**Crystals of space group R3m: density and mean nearest-neighbour distance**

Calculations with PBEsol in VASP gave the density and mean nearest-neighbour distance shown here for 13 crystals of space group R3m. The mean atomic mass is not a calculated result. It follows from the chemical formula.

```
crystal     density (g/cm³)  mean nearest-neighbour distance (Å)  mean atomic mass (u)
Fe2Co2Pd              9.467                                 2.48                    67
AuBiPI                8.433                                 2.78                   141
In2AgSn               7.646                                 2.88                   114
Cd2Hg5Te7             7.290                                 2.82                   151
LiTlIBr               5.852                                 2.97                   105
In3BAs4               5.534                                 2.43                    82
Ge4SnTeS4             5.146                                 2.66                    67
CaZrO2F2              4.562                                 2.16                    34
Si4Ge4SnC             4.371                                 2.32                    53
Al2In3AsP4            4.163                                 2.44                    60
In2B5P7               4.066                                 2.04                    36
AlGa3AsP3             4.032                                 2.37                    50
ZrSi3O8               2.104                                 1.64                    25
```

Of all entries, LiTlIBr has the largest mean nearest-neighbour distance, 2.97 Å, and ZrSi3O8 the smallest mean nearest-neighbour distance, 1.64 Å. A higher mean atomic mass mostly goes with a larger mean nearest-neighbour distance in this set. Against the trend, AuBiPI, although its mean atomic mass (141 u) is higher than that of LiTlIBr (105 u), has a mean nearest-neighbour distance of 2.78 Å, which is smaller than the 2.97 Å of LiTlIBr.